## Calculated band gaps of crystals of three elements

The following data cover 7 crystals of three elements. Their band gaps were calculated with r2SCAN50, using VASP. All crystal structures were relaxed beforehand with PBEsol. The mean atomic mass is not a calculated result but follows from the formula.

```
crystal  structure  mean atomic mass (u)  band gap (eV)
HgPbSe2      P-4m2                141.43           3.09
HgCdSe2      P-4m2                117.74           2.95
ZnHgSe2      P-4m2                105.98           3.32
MgHgSe2      P-4m2                 95.71           3.69
AlIn3S4         Pm                 62.46           4.24
AlInS2      Pmn2_1                 51.48           4.62
Al3InS4         Pm                 40.50           4.75
```

On the whole, a higher mean atomic mass goes with a smaller band gap. HgPbSe2 is an exception: its mean atomic mass is higher than that of HgCdSe2 (141.43 u against 117.74 u), yet its band gap is larger (3.09 eV against 2.95 eV).